For 16 crystals that contain manganese, the table gives the formation energy and volume per atom as calculated with PBEsol in VASP 6.6.1.

```
crystal,formation energy (eV/atom),volume per atom (Å³)
MnO2 (P4_2/mnm),-1.74,9.0
Mn2Fe2N (Cmmm),-0.12,9.8
Mn3SO6 (R3),-1.17,9.9
MnFeCoNi9 (P4mm),-0.05,10.6
Mn2CoNi12Pt (I4/mmm),-0.04,11.0
MnCoNi5Os (Pmm2),0.05,11.1
Ti2MnPbO6 (R3),-2.37,11.5
V2Mn2O7 (C2/m),-2.12,12.1
MnFe3Co2Pt2 (Amm2),-0.05,12.4
Mn2Fe2Co3Pt7 (P4mm),-0.14,13.4
LiMnF3 (cubic perovskite),-2.28,13.7
Mn2SbAs (P-3m1),-0.08,16.7
CsKMnF6 (F-43m),-2.71,17.6
CaMn2S3 (P-3m1),-0.98,18.2
MgMn3S4 (P-4m2),-0.76,20.1
LiMnSb2 (P4/nmm),-0.08,21.1
```

The formation energy does not follow the volume per atom in any recognisable way within this table. The volume per atom ranges from 9.0 Å³ for MnO2 to 21.1 Å³ for LiMnSb2. Averaged over the 4 crystals that contain oxygen, the volume per atom is 10.6 Å³. Over the remaining crystals it is 14.6 Å³.